# Calculated degree of spin polarisation near the Fermi level and density of states near the Fermi level of crystals of space group P4/mmm

This table gives the degree of spin polarisation near the Fermi level and density of states near the Fermi level of 9 crystals of space group P4/mmm, as obtained from LDA calculations carried out in VASP. The crystal structures used here had been relaxed beforehand with PBE. Unlike the other columns, the mean atomic mass does not come from the calculations but simply from the formula.

| crystal | degree of spin polarisation (%) | mean atomic mass (u) | DOS within 0.2 eV of the Fermi level (states/eV per atom) |
|---|---|---|---|
| TiMnPb2O6 | 97 | 61.3 | 0.176 |
| Ba2VSbO6 | 68 | 54.3 | 0.296 |
| Mn2FeSiC | 49 | 41.2 | 0.913 |
| Mn2CoPd | 48 | 68.8 | 0.612 |
| TiVPb2O6 | 44 | 60.9 | 0.282 |
| Sr2NbFeO6 | 43 | 42.0 | 0.278 |
| MnCr2Fe | 42 | 53.7 | 1.511 |
| FeAgPd6 | 26 | 100.3 | 1.082 |
| FeMo | 2 | 75.9 | 0.940 |

Looking down the table, one sees that the density of states near the Fermi level mostly runs opposite to the degree of spin polarisation near the Fermi level: crystals with a higher degree of spin polarisation near the Fermi level usually have a lower density of states near the Fermi level. Mn2FeSiC is an exception to this trend: its degree of spin polarisation near the Fermi level is higher than that of Sr2NbFeO6 (49 % against 43 %), yet its density of states near the Fermi level is higher (0.913 states/eV per atom against 0.278 states/eV per atom).

Whether all of these crystals can be made is not something these calculations show, and some exist only on paper.